# Results for films that contain oxygen, ionisation energy, minimum direct gap and electron affinity

Below are ionisation energy, minimum direct gap and electron affinity for 10 films that contain oxygen. Every value comes from HSE06@PBE calculations done in GPAW 26.7.0. No relaxation was part of these runs. The structures had already been relaxed with PBE.

| crystal | crystal structure | film | ionisation energy (eV) | minimum direct gap (eV) | electron affinity (eV) |
|---|---|---|---|---|---|
| Y2O3(0001) | R-3c | 10.1 Å | 4.8 | 3.93 | 1.0 |
| AlAuO2(10-10) | P6_3/mmc | 10.2 Å | 5.4 | 2.32 | 4.2 |
| MgZnO2(11-20) | R3m | 6.5 Å | 7.1 | 3.79 | 3.4 |
| YAlO3(11-20) | R-3c | 5.3 Å | 7.5 | 5.55 | 2.0 |
| LiAlO2(001) | P4_12_12 | 7.9 Å | 7.6 | 5.40 | 2.2 |
| LiNO2(100) | Imm2 | 9.9 Å | 7.7 | 4.67 | 3.1 |
| PbCO3(010) | Pnma | 5.2 Å | 7.9 | 5.47 | 2.5 |
| HfGeO4(010) | Cmmm | 10.0 Å | 8.3 | 2.59 | 5.7 |
| Al2O3(010) | Pnnm | 14.6 Å | 8.8 | 4.94 | 3.9 |
| SnO2(100) | rutile | 7.2 Å | 9.2 | 3.10 | 6.4 |

- Sorting by minimum direct gap roughly reverses the order by electron affinity, with a larger minimum direct gap usually meaning a smaller electron affinity.
- Not every pair follows the tendency. The minimum direct gap of PbCO3(010) is larger than that of Y2O3(0001) (5.47 eV versus 3.93 eV), while its electron affinity of 2.5 eV is larger than the 1.0 eV of Y2O3(0001).
- A further pair goes against the trend as well. Compared with AlAuO2(10-10), SnO2(100) has the larger minimum direct gap, 3.10 eV against 2.32 eV, but its electron affinity, at 6.4 eV, is larger than the 4.2 eV of AlAuO2(10-10).
- Range of minimum direct gap: from 2.32 eV for AlAuO2(10-10) up to 5.55 eV for YAlO3(11-20).